# Calculated surface energy and mean nearest-neighbour distance for films with (11-20) faces

Listed below are 11 films with (11-20) faces with their surface energy and mean nearest-neighbour distance, all calculated in SevenNet with SevenNet-l3i5.

<table>
<tr><th>crystal</th><th>crystal structure</th><th>film</th><th>surface energy (J/m²)</th><th>mean nearest-neighbour distance (Å)</th></tr>
<tr><td>Na3N(11-20)</td><td>P6/mmm</td><td>4.4 Å</td><td>0.11</td><td>2.387</td></tr>
<tr><td>Cr3Te2Se(11-20)</td><td>P-6m2</td><td>7.6 Å</td><td>0.34</td><td>2.674</td></tr>
<tr><td>NbSiC2(11-20)</td><td>R3m</td><td>4.8 Å</td><td>1.76</td><td>1.899</td></tr>
<tr><td>CoNiSi4(11-20)</td><td>R-3m</td><td>5.6 Å</td><td>1.49</td><td>2.309</td></tr>
<tr><td>MoN(11-20)</td><td>P6_3/mmc</td><td>5.7 Å</td><td>2.02</td><td>2.075</td></tr>
<tr><td>NaSnS2(11-20)</td><td>R-3m</td><td>5.8 Å</td><td>0.26</td><td>2.665</td></tr>
<tr><td>Al2Ga3As4P(11-20)</td><td>R3m</td><td>8.1 Å</td><td>0.63</td><td>2.426</td></tr>
<tr><td>AlGa2As3(11-20)</td><td>P3m1</td><td>4.1 Å</td><td>0.50</td><td>2.421</td></tr>
<tr><td>CrMo3N4(11-20)</td><td>P-6m2</td><td>5.6 Å</td><td>1.86</td><td>2.009</td></tr>
<tr><td>RbScO2(11-20)</td><td>P6_3/mmc</td><td>8.2 Å</td><td>0.58</td><td>2.235</td></tr>
<tr><td>MgCd3Se3S(11-20)</td><td>R3m</td><td>4.2 Å</td><td>0.27</td><td>2.528</td></tr>
</table>

A larger mean nearest-neighbour distance mostly goes with a lower surface energy. One exception is Cr3Te2Se(11-20). It has a larger mean nearest-neighbour distance than Na3N(11-20), 2.674 Å against 2.387 Å, but a higher surface energy, 0.34 J/m² against 0.11 J/m². At 2.674 Å, the mean nearest-neighbour distance of Cr3Te2Se(11-20) is the largest in the table. That of NbSiC2(11-20), at 1.899 Å, is the smallest.